## Distance to the site's neighbours and change in volume per atom of point defects in crystals that contain copper

The table below contains 9 point defects in crystals that contain copper. For each of them it gives the distance to the site's neighbours and change in volume per atom, which were calculated with PBEsol using Quantum ESPRESSO 7.5.

```
crystal,crystal structure,defect,mean distance to neighbours (Å),change in volume (%)
Al7CuRu8,I4/mmm,"Zn-doped, cell of 32 atoms",2.5744,0.005
NiCu,CsCl type,6.25% Ge,2.3843,0.449
Cu2S,I4_1/amd,"Cl-doped, cell of 24 atoms",2.3325,0.834
AlInCu2O4,P-6m2,12.5% N,1.9553,0.982
CsCuO,Cmcm,25% F,2.0867,1.956
Co2NiCu,Pmm2,25% Pt,2.5213,2.664
BeCu3O4,P3m1,25% N,1.8732,2.996
CuSnO2,P4/nmm,25% Li,2.0171,2.997
Ba2YCu3O6,P4/mmm,16.7% C,1.8630,3.064
```

The distance to the site's neighbours ranges from 1.8630 Å for Ba2YCu3O6 with 16.7% C to 2.5744 Å for Zn-doped Al7CuRu8. In most cases, a crystal whose change in volume per atom is larger has a distance to the site's neighbours that is smaller, although there are exceptions. Compare Co2NiCu with 25% Pt with Cl-doped Cu2S. Although Co2NiCu with 25% Pt has the larger change in volume per atom (2.664 %, against 0.834 % for Cl-doped Cu2S), its distance to the site's neighbours of 2.5213 Å is larger than the 2.3325 Å of Cl-doped Cu2S.